Table of band gap, density, effective electron mass and volume per atom for crystals of space group P2

Each row is one of 13 crystals of space group P2. The columns hold band gap, density, effective electron mass and volume per atom. The values come from PBE calculations run in VASP.

| crystal | band gap (eV) | density (g/cm³) | electron mass (mₑ) | volume per atom (Å³) |
|---|---|---|---|---|
| ZrSiO4 | 4.91 | 2.70 | 0.63 | 18.790 |
| HfSi3O8 | 4.70 | 6.06 | 0.90 | 8.928 |
| MgHfTa2O8 | 3.90 | 8.10 | 1.35 | 11.838 |
| HfTa2ZnO8 | 3.67 | 8.52 | 1.46 | 11.924 |
| MgCdW2O8 | 3.09 | 7.16 | 2.41 | 12.220 |
| MgZnW2O8 | 3.06 | 7.12 | 1.72 | 11.370 |
| ZnCdW2O8 | 2.92 | 7.55 | 1.71 | 12.339 |
| SiSnCO6 | 2.50 | 3.52 | 0.71 | 13.359 |
| ZrSn3O8 | 2.10 | 6.38 | 0.30 | 12.485 |
| SiGeTeS3 | 1.74 | 3.26 | 0.81 | 27.579 |
| Ba2ZnHgO4 | 1.64 | 6.58 | 0.76 | 19.070 |
| ZrSiGeS6 | 1.41 | 2.13 | 1.07 | 33.225 |
| HfSiGePbO8 | 1.17 | 7.73 | 0.29 | 10.992 |

The density ranges from 2.13 g/cm³ for ZrSiGeS6 to 8.52 g/cm³ for HfTa2ZnO8. The densities mostly run against the volumes per atom. A crystal with a larger volume per atom usually has a lower density. Compare ZnCdW2O8 with HfSi3O8. The volume per atom of ZnCdW2O8, 12.339 Å³, is larger than the 8.928 Å³ of HfSi3O8. The density of ZnCdW2O8, 7.55 g/cm³, is higher than the 6.06 g/cm³ of HfSi3O8. This goes against the tendency. Compared with HfSi3O8, the crystal ZnCdW2O8 has more volume per atom and a higher density. Heavier atoms explain this. The mean atomic masses are 56.1 u for ZnCdW2O8 and 32.6 u for HfSi3O8. The mean density is 4.23 g/cm³ for the 6 crystals that contain silicon. For the remaining crystals it is 7.34 g/cm³. ZrSiO4 and Ba2ZnHgO4 have nearly the same volume per atom, 18.790 Å³ and 19.070 Å³. Their densities differ clearly, at 2.70 g/cm³ and 6.58 g/cm³.

Measured band gaps are usually larger than those from PBE.